The table lists the elastic constant C12 and formation energy of 11 crystals of four elements, calculated with PET-MAD-S 1.6 in UPET 0.3.1.

<table>
<tr><th>crystal</th><th>structure</th><th>C12 (GPa)</th><th>formation energy (eV/atom)</th></tr>
<tr><td>Li4InAuSn2</td><td>R-3m</td><td>27.48</td><td>−0.39</td></tr>
<tr><td>Si4GeSnC2</td><td>P3m1</td><td>63.06</td><td>0.37</td></tr>
<tr><td>Cs2InCuI6</td><td>Fm-3m</td><td>33.06</td><td>−1.14</td></tr>
<tr><td>BaPd2SbP</td><td>P4mm</td><td>12.47</td><td>−0.82</td></tr>
<tr><td>CaAg2IN</td><td>P4/mmm</td><td>64.75</td><td>−0.33</td></tr>
<tr><td>Si4Ge2SnC3</td><td>P3m1</td><td>61.57</td><td>0.35</td></tr>
<tr><td>AlGa3SbP5</td><td>R3m</td><td>57.79</td><td>−0.33</td></tr>
<tr><td>Zn2CdTe2Se</td><td>P3m1</td><td>28.79</td><td>−0.63</td></tr>
<tr><td>ZnBe3Hg2Te6</td><td>P3m1</td><td>31.24</td><td>−0.33</td></tr>
<tr><td>Ba2ZrHfS6</td><td>P-3m1</td><td>28.94</td><td>−2.12</td></tr>
<tr><td>Be3Cd4Te6Se</td><td>R3m</td><td>29.25</td><td>−0.49</td></tr>
</table>

The highest formation energy in the table belongs to Si4GeSnC2, the lowest formation energy to Ba2ZrHfS6. As a tendency, the formation energy is higher in those crystals whose elastic constant C12 is higher. Cs2InCuI6 and Li4InAuSn2 depart from this pattern. The elastic constant C12 is higher for Cs2InCuI6 (33.06 GPa) than for Li4InAuSn2 (27.48 GPa), yet the formation energy of Cs2InCuI6, at −1.14 eV/atom, is lower than the −0.39 eV/atom found for Li4InAuSn2. The comparison of CaAg2IN with Si4Ge2SnC3 gives one more exception. The elastic constant C12 is higher for CaAg2IN (64.75 GPa) than for Si4Ge2SnC3 (61.57 GPa), whereas CaAg2IN's formation energy of −0.33 eV/atom is lower than the 0.35 eV/atom found for Si4Ge2SnC3.